Listed below are 11 crystals of space group I4/mmm together with their density and volume per atom, as calculated in VASP 6.6.1 at the PBE level. The mean atomic mass in the table is not a calculated result. It follows directly from the chemical formula. Densities from PBE are usually slightly too low, because the volumes it gives are slightly larger than measured.

```
crystal  density (g/cm³)  volume per atom (Å³)  mean atomic mass (u)
InRu2               11.0                  16.0                 105.7
Mg5Se                1.7                  33.6                  33.4
Rb2AgS2              3.3                  34.3                  68.6
CaIr2S4              5.7                  23.1                  79.0
InW2                15.0                  17.8                 160.8
KCd2P2               4.5                  24.3                  65.2
Cs3N                 4.8                  36.0                 103.2
NbSnSe4              5.4                  27.3                  87.9
Sb4O                 6.1                  27.5                 100.6
Mo2Bi               11.1                  20.0                 133.6
CsH3                 3.1                  18.4                  34.0
```

The highest density in the table belongs to InW2, at 15.0 g/cm³, and the lowest to Mg5Se, at 1.7 g/cm³. There is a tendency, rather than a strict rule, for a higher mean atomic mass to accompany a higher density. One case running against this is Cs3N, whose mean atomic mass (103.2 u) exceeds that of CaIr2S4 (79.0 u) while its density (4.8 g/cm³) is lower than that of CaIr2S4 (5.7 g/cm³). Although the atoms of Cs3N are heavier, it is less dense than CaIr2S4. The reason is that they take up more room: the volume per atom is 36.0 Å³ for Cs3N against 23.1 Å³ for CaIr2S4, and density is mean atomic mass divided by volume per atom.